# Table of maximum atomic spin moment and maximum gap near the Fermi level for point defects in crystals that contain fluorine

The table lists the maximum atomic spin moment and maximum gap near the Fermi level of 7 point defects in crystals that contain fluorine, calculated with r2SCAN+rVV10 in the unnamed plane-wave code. We relax all structures with r2SCAN before these calculations.

| crystal | crystal structure | defect | max. spin moment of an atom (μB) | max. gap near the Fermi level (eV) |
|---|---|---|---|---|
| LiF | rock salt | Li vacancy, cell of 31 atoms | 0.1 | 10.221 |
| LaLuF6 | P2/m | Hf-doped, cell of 32 atoms | 0.4 | 6.454 |
| ThNa2F6 | P-62m | Th-on-Na antisite, cell of 27 atoms | 0.5 | 6.243 |
| ZnF2 | Pbcn | Zn vacancy, cell of 23 atoms | 0.1 | 4.740 |
| Cs2PtCl3F3 | Fmm2 | Cl vacancy (site 2 of 2), cell of 35 atoms | 0.4 | 1.725 |
| MnF2 | P4_2/mnm | Fe-doped, cell of 24 atoms | 4.2 | 1.321 |
| Cr2F5 | C2/c | Cr vacancy (4-fold site), cell of 27 atoms | 3.1 | 0.329 |

The maximum gap near the Fermi level ranges from 0.329 eV for the Cr vacancy in Cr2F5 up to 10.221 eV for the Li vacancy in LiF. A larger maximum gap near the Fermi level usually goes with a smaller maximum atomic spin moment in this set. One exception is Hf-doped LaLuF6 compared with the Zn vacancy in ZnF2. Its maximum gap near the Fermi level is larger (6.454 eV against 4.740 eV), while its maximum atomic spin moment is larger (0.4 μB against 0.1 μB).